# Change in volume per atom and distance to the site's neighbours for a set of indium-doped crystals

The table below lists the calculated change in volume per atom and distance to the site's neighbours of 17 indium-doped crystals. All values were obtained with r2SCAN in the unnamed plane-wave code.

| crystal | crystal structure | defect | change in volume (%) | mean distance to neighbours (Å) |
|---|---|---|---|---|
| Si | I4_1/amd | In-doped, +1% biaxial strain in the (001) plane, cell of 54 atoms | 0.492 | 2.524 |
| Si4GeSnC4 | Cm | In-doped, cell of 30 atoms | 3.112 | 2.195 |
| GaTe | rock salt | In-doped, cell of 54 atoms | 0.747 | 2.999 |
| MgZnO2 | C2/m | In-doped, cell of 24 atoms | 5.225 | 2.213 |
| GaCo | CsCl type | In-doped, cell of 32 atoms | 1.841 | 2.548 |
| ZrZn2 | cubic Laves | In-doped, cell of 24 atoms | 2.212 | 2.701 |
| Sc4C3 | I-43d | In-doped, cell of 28 atoms | 0.643 | 2.281 |
| CdPtF6 | R-3 | In-doped, cell of 32 atoms | 0.691 | 2.099 |
| LaScPd6 | P4/mmm | In-doped, cell of 32 atoms | 0.973 | 2.883 |
| Rh3Pb2S2 | R-3m | In-doped, cell of 28 atoms | −0.771 | 2.810 |
| GaAs | zinc blende | In-doped, cell of 54 atoms | 0.888 | 2.586 |
| MgAg2SnTe4 | I-42m | In-doped, cell of 40 atoms | 0.820 | 2.847 |
| Zn2CdTe3 | P3m1 | In-doped, cell of 24 atoms | 3.383 | 2.926 |
| Ag2HgSiS4 | I-42m | In-doped, cell of 32 atoms | 0.905 | 2.626 |
| GeSn2C | P-4m2 | In-doped, cell of 32 atoms | −0.197 | 2.455 |
| Ge3Sn | P6_3mc | In-doped, cell of 32 atoms | 1.127 | 2.642 |
| Y3Pt4 | R-3 | In-doped, cell of 28 atoms | 1.420 | 2.989 |

The largest change in volume per atom in the table belongs to In-doped MgZnO2, at 5.225 %, and the smallest to In-doped Rh3Pb2S2, at −0.771 %. No clear connection between the change in volume per atom and the distance to the site's neighbours can be seen in these data.